**Mean nearest-neighbour distance, formation energy and density of crystals that contain vanadium**

Calculated values only: mean nearest-neighbour distance, formation energy and density of 10 crystals that contain vanadium, obtained with Quantum ESPRESSO at the PBE level. The mean atomic mass is not a calculated result. It follows directly from the formula.

```json
[
  {"crystal": "VO2", "structure": "P3_121", "mean nearest-neighbour distance (Å)": 1.78, "formation energy (eV/atom)": -2.36, "mean atomic mass (u)": 28, "density (g/cm³)": 2.454},
  {"crystal": "KVH3", "structure": "cubic perovskite", "mean nearest-neighbour distance (Å)": 2.10, "formation energy (eV/atom)": -0.05, "mean atomic mass (u)": 19, "density (g/cm³)": 2.631},
  {"crystal": "Ca3VAs2C", "structure": "P-6m2", "mean nearest-neighbour distance (Å)": 2.59, "formation energy (eV/atom)": -0.30, "mean atomic mass (u)": 48, "density (g/cm³)": 3.509},
  {"crystal": "Na2VNiO4", "structure": "C2/m", "mean nearest-neighbour distance (Å)": 2.07, "formation energy (eV/atom)": -1.66, "mean atomic mass (u)": 27, "density (g/cm³)": 4.328},
  {"crystal": "TiVSi2", "structure": "Pmmm", "mean nearest-neighbour distance (Å)": 2.55, "formation energy (eV/atom)": -0.41, "mean atomic mass (u)": 39, "density (g/cm³)": 4.662},
  {"crystal": "Ti2VC3", "structure": "I4/mmm", "mean nearest-neighbour distance (Å)": 2.11, "formation energy (eV/atom)": -0.76, "mean atomic mass (u)": 30, "density (g/cm³)": 5.186},
  {"crystal": "VZn4AlO8", "structure": "P2/m", "mean nearest-neighbour distance (Å)": 1.90, "formation energy (eV/atom)": -1.81, "mean atomic mass (u)": 33, "density (g/cm³)": 5.281},
  {"crystal": "TiVCo2Si2", "structure": "Pmc2_1", "mean nearest-neighbour distance (Å)": 2.36, "formation energy (eV/atom)": -0.69, "mean atomic mass (u)": 45, "density (g/cm³)": 6.035},
  {"crystal": "V12Ga3Si", "structure": "Fm-3", "mean nearest-neighbour distance (Å)": 2.41, "formation energy (eV/atom)": -0.25, "mean atomic mass (u)": 53, "density (g/cm³)": 6.491},
  {"crystal": "Zr2HfVN4", "structure": "P4mm", "mean nearest-neighbour distance (Å)": 2.17, "formation energy (eV/atom)": -1.52, "mean atomic mass (u)": 58, "density (g/cm³)": 8.505}
]
```

The density ranges from 2.454 g/cm³ for VO2 to 8.505 g/cm³ for Zr2HfVN4. Crystals with a higher density mostly have a higher mean atomic mass as well, though not in every case. Ti2VC3 and Ca3VAs2C go against this: Ti2VC3 has the higher density (5.186 g/cm³ against 3.509 g/cm³), yet its mean atomic mass is lower, 30 u against 48 u. Why Ca3VAs2C is less dense than Ti2VC3 despite heavier atoms: more room per atom. Each atom takes 22.51 Å³ in Ca3VAs2C and 9.75 Å³ in Ti2VC3. With density equal to mean atomic mass over volume per atom, this is the reason.

These calculations say nothing about whether every crystal here can be made. Several may exist only on paper.